**Table of band gaps for crystals that contain nitrogen**

In this experiment 19 crystals that contain nitrogen were calculated with mBJ in VASP, and their band gaps are set out below. The crystal structures had been relaxed beforehand with PBE. The mean atomic mass is fixed by the composition and is not an outcome of the calculations.

```
crystal       structure  band gap (eV)  mean atomic mass (u)
InN         zinc blende            0.5                 64.41
Hf3Ge3N8           Imm2            1.8                 61.82
La3Si2N3O4         Immm            2.2                 48.24
Ga6PN5               Cm            0.7                 43.28
YInBN3             I4mm            0.8                 42.76
LuBe2N2Cl         P-6m2            2.1                 42.74
Ti3AlN            Pm-3m            0.0                 36.92
Sc5InN6            C2/m            1.6                 35.30
Sc2GaN3            Immm            1.9                 33.61
Zr3Si3N8             R3            3.2                 33.57
GaAlN2           Pmn2_1            3.8                 31.18
YAl2N3             Immm            2.3                 30.82
Si2GeN4           I-42d            4.0                 26.40
Si2GeN4             R3m            3.8                 26.40
Be2GaN2Cl         P-6m2            1.9                 25.20
Al2B4P5N             Cm            1.7                 22.17
ScAl5N6            P31m            5.0                 21.99
Si3N4             I-43d            5.3                 20.04
Si3N4            P6_3/m            5.7                 20.04
```

On the whole, the band gap is smaller where the mean atomic mass is higher. An exception is Zr3Si3N8: its mean atomic mass is higher than that of Al2B4P5N (33.57 u against 22.17 u), yet its band gap is larger (3.2 eV against 1.7 eV). Hf3Ge3N8 and Ti3AlN likewise depart from the tendency. With 61.82 u against 36.92 u, Hf3Ge3N8 has the higher mean atomic mass, but its band gap (1.8 eV) is larger than that of Ti3AlN (0.0 eV). Averaged over the 6 crystals that contain silicon, the band gap is 4.0 eV, against 1.9 eV for the others.